The following table holds mean nearest-neighbour distance, density and density of states near the Fermi level of 10 crystals that contain titanium, as computed with rSCAN in VASP.

```
crystal     structure  mean nearest-neighbour distance (Å)  density (g/cm³)  DOS within 0.2 eV of the Fermi level (states/eV per atom)
TiTa3Si4        Pm-3m                                2.559            8.711                                                      0.545
Ti3Nb2N5         R-3m                                2.130            6.662                                                      0.411
TiSi             Cmmm                                2.626            4.374                                                      0.538
TiTa3B4         Pm-3m                                2.284           11.046                                                      0.210
TiNiRuW         F-43m                                2.627           11.651                                                      0.943
TiB2           P6/mmm                                1.955            4.525                                                      0.126
TiWO4           I-4m2                                1.953            7.495                                                      0.303
TiTa2W        Heusler                                2.805           14.499                                                      1.404
TiO         rock salt                                2.130            5.489                                                      0.619
Zr2Hf2TiN5       R-3m                                2.230            9.639                                                      0.366
```

We see a general tendency for a larger mean nearest-neighbour distance to go with a higher density of states near the Fermi level. Not every pair follows the pattern. For TiTa3B4 and Ti3Nb2N5, the mean nearest-neighbour distances are 2.284 Å and 2.130 Å, so TiTa3B4 has the larger mean nearest-neighbour distance, yet the densities of states near the Fermi level are 0.210 states/eV per atom and 0.411 states/eV per atom, and the density of states near the Fermi level of TiTa3B4 is the lower one. The mean nearest-neighbour distance spans from 1.953 Å for TiWO4 to 2.805 Å for TiTa2W.